# Crystals that contain tantalum and their calculated formation energies

Using GPAW with PBE+D3(BJ), we computed the formation energies of 15 crystals that contain tantalum, and the table reports the results. Only the mean atomic mass is not a computed quantity here, as it is determined by the formula.

```
crystal             mean atomic mass (u)  formation energy (eV/atom)
Ta2PIN2 (Pc)                       91.30                      −0.550
TaNbW2Se8 (P3m1)                  106.11                      −0.686
TaNb3Br4N4 (P3m1)                  69.61                      −0.552
TaW3Te2Se6 (Pmm2)                 121.79                      −0.482
Hf3Ta2Se8S2 (Cm)                  106.22                      −1.170
TaW3Se8 (Pmm2)                    113.69                      −0.618
TaMo3Te3S5 (Pm)                    84.33                      −0.697
ZrTaTe2S2 (P2/m)                   98.58                      −0.984
HfTaSe4 (C2/m)                    112.55                      −1.042
HfTaSn2S8 (P2/m)                   71.11                      −0.941
TaMo3Te2S6 (P-6m2)                 76.36                      −0.835
ZrHfTaNbS8 (Pm)                    66.67                      −1.396
Ta2ZnS4 (P-3m1)                    79.36                      −1.004
TaWSe2S2 (P-3m1)                   97.81                      −0.859
TiTaTe2S2 (C2/m)                   91.36                      −0.899
```

The formation energy does not follow the mean atomic mass in any evident way here. A similar mean atomic mass does not imply a similar formation energy, as TaW3Se8 and HfTaSe4 show: 113.69 u and 112.55 u in mean atomic mass, but −0.618 eV/atom and −1.042 eV/atom in formation energy. The formation energy ranges from −1.396 eV/atom for ZrHfTaNbS8 to −0.482 eV/atom for TaW3Te2Se6. Averaged over the 4 crystals that contain hafnium, the formation energy is −1.137 eV/atom. For the remaining crystals, the average is −0.742 eV/atom.